Computed formation energy and lattice parameter a of crystals of the WC type

I ran PET-OMAD-S calculations in UPET for 8 crystals of the WC type, and the table collects the resulting formation energy and lattice parameter a. The average atomic mass is just a consequence of the composition, so it is not an output of the calculations.

| crystal | formation energy (eV/atom) | a (Å) | mean atomic mass (u) |
|---|---|---|---|
| MgZn | 0.006 | 3.049 | 44.8 |
| NbN | -1.351 | 2.935 | 53.5 |
| MoN | -0.533 | 2.843 | 55.0 |
| NbP | -1.093 | 3.271 | 61.9 |
| NbAs | -0.741 | 3.364 | 83.9 |
| RuMo | 0.065 | 2.744 | 98.5 |
| SnSb | 0.103 | 3.293 | 120.2 |
| IrMo | -0.193 | 2.757 | 144.1 |

I could not see any consistent connection between the formation energies and the lattice parameters a in this set.